# Crystals of space group P3m1 that contain chlorine, with calculated density of states near the Fermi level, lattice parameter a and formation energy

For 8 crystals of space group P3m1 that contain chlorine, the density of states near the Fermi level, lattice parameter a and formation energy given here were computed at the PBE+D3(BJ) level using VASP. The mean atomic mass given in the table is derived from the composition alone.

<table>
<tr><th>crystal</th><th>DOS within 0.2 eV of the Fermi level (states/eV per atom)</th><th>a (Å)</th><th>mean atomic mass (u)</th><th>formation energy (eV/atom)</th></tr>
<tr><td>NbSbP2Cl2</td><td>0.54</td><td>3.471</td><td>58</td><td>−0.31</td></tr>
<tr><td>VSbAs2Cl2</td><td>0.49</td><td>3.290</td><td>66</td><td>−0.22</td></tr>
<tr><td>Be2BiCl</td><td>0.18</td><td>4.218</td><td>66</td><td>0.23</td></tr>
<tr><td>NbSbAs2Cl2</td><td>0.70</td><td>3.496</td><td>73</td><td>−0.30</td></tr>
<tr><td>TaSbAs2Cl2</td><td>0.78</td><td>3.479</td><td>87</td><td>−0.24</td></tr>
<tr><td>AuSbPCl</td><td>0.37</td><td>3.579</td><td>96</td><td>0.01</td></tr>
<tr><td>TaPbPCl</td><td>0.35</td><td>3.310</td><td>114</td><td>−0.59</td></tr>
<tr><td>Hg2PCl</td><td>0.16</td><td>4.310</td><td>117</td><td>−0.11</td></tr>
</table>

Among the crystals listed, Hg2PCl has the largest lattice parameter a, at 4.310 Å, while VSbAs2Cl2 has the smallest, at 3.290 Å. A larger lattice parameter a usually goes with a higher formation energy in this table.

NbSbP2Cl2 and VSbAs2Cl2 run counter to this tendency. NbSbP2Cl2 has the larger lattice parameter a of the two, 3.471 Å against 3.290 Å, but a lower formation energy, −0.31 eV/atom against −0.22 eV/atom. With lattice parameters a of 3.290 Å and 3.310 Å, VSbAs2Cl2 and TaPbPCl are nearly alike in this respect, but their formation energies, −0.22 eV/atom and −0.59 eV/atom, are clearly apart.